None of the values below were measured. The density and volume per atom of these 19 crystals with the bcc structure were calculated with PBEsol in the unnamed plane-wave code.

```json
[
  {"crystal": "Rh", "density (g/cm³)": 12.3, "volume per atom (Å³)": 13.89},
  {"crystal": "Cs", "density (g/cm³)": 2.0, "volume per atom (Å³)": 108.39},
  {"crystal": "Be", "density (g/cm³)": 1.9, "volume per atom (Å³)": 7.74},
  {"crystal": "V", "density (g/cm³)": 6.5, "volume per atom (Å³)": 12.95},
  {"crystal": "Tl", "density (g/cm³)": 11.9, "volume per atom (Å³)": 28.60},
  {"crystal": "Te", "density (g/cm³)": 7.8, "volume per atom (Å³)": 27.09},
  {"crystal": "I", "density (g/cm³)": 6.5, "volume per atom (Å³)": 32.59},
  {"crystal": "B", "density (g/cm³)": 3.0, "volume per atom (Å³)": 6.06},
  {"crystal": "Au", "density (g/cm³)": 19.2, "volume per atom (Å³)": 17.01},
  {"crystal": "Yb", "density (g/cm³)": 9.0, "volume per atom (Å³)": 31.77},
  {"crystal": "Cl", "density (g/cm³)": 3.0, "volume per atom (Å³)": 19.30},
  {"crystal": "Nb", "density (g/cm³)": 8.8, "volume per atom (Å³)": 17.53},
  {"crystal": "Re", "density (g/cm³)": 21.1, "volume per atom (Å³)": 14.68},
  {"crystal": "Ir", "density (g/cm³)": 21.9, "volume per atom (Å³)": 14.55},
  {"crystal": "Sr", "density (g/cm³)": 2.9, "volume per atom (Å³)": 50.54},
  {"crystal": "As", "density (g/cm³)": 6.9, "volume per atom (Å³)": 18.13},
  {"crystal": "Cu", "density (g/cm³)": 9.3, "volume per atom (Å³)": 11.35},
  {"crystal": "La", "density (g/cm³)": 6.7, "volume per atom (Å³)": 34.53},
  {"crystal": "Ni", "density (g/cm³)": 9.4, "volume per atom (Å³)": 10.38}
]
```

No clear pattern links volume per atom and density among these crystals. To get a density, divide the mean atomic mass (in u) by the volume per atom (in Å³), then multiply by 1.6605 for a value in g/cm³. Ir tops the list for density with 21.9 g/cm³, while Be comes last with 1.9 g/cm³.